Films that contain lead and their calculated mean nearest-neighbour distance and surface energy

The table lists the mean nearest-neighbour distance and surface energy of 10 films that contain lead, as calculated with PET-MAD-S 1.6 in UPET.

\begin{tabular}{lrrrr}
\hline
crystal & crystal structure & film & mean nearest-neighbour distance (Å) & surface energy (J/m²) \\
\hline
BaPb(010) & Cmcm & 19.4 Å & 3.421 & 0.29 \\
Cd2PbS3(100) & Imm2 & 6.3 Å & 2.560 & 0.33 \\
SnPbO2(110) & Imma & 3.9 Å & 2.117 & 0.46 \\
PbF2(111) & fluorite & 10.4 Å & 2.487 & 0.30 \\
Pb6TeSe2S3(100) & C2/m & 12.8 Å & 2.827 & 0.30 \\
SnPb2TeS2(11-20) & P3m1 & 8.7 Å & 2.738 & 0.21 \\
PbS2(100) & I4/mcm & 12.1 Å & 2.385 & 0.39 \\
Pb3TeSeS(11-20) & P3m1 & 8.9 Å & 2.833 & 0.26 \\
SiPbC2(11-20) & R3m & 5.1 Å & 1.850 & 0.91 \\
Ge2PbC(11-20) & P-6m2 & 7.9 Å & 2.109 & 0.75 \\
\hline
\end{tabular}

Crystals with a higher surface energy tend to have a smaller mean nearest-neighbour distance. The tendency does not hold for every pair. For BaPb(010), the surface energy is higher than for SnPb2TeS2(11-20) (0.29 J/m² and 0.21 J/m²), but the mean nearest-neighbour distance is larger (3.421 Å and 2.738 Å).

The mean surface energy is 0.30 J/m² for the 5 crystals that contain sulfur and 0.54 J/m² for the others. The highest surface energy in the table belongs to SiPbC2(11-20), at 0.91 J/m², and the lowest to SnPb2TeS2(11-20), at 0.21 J/m².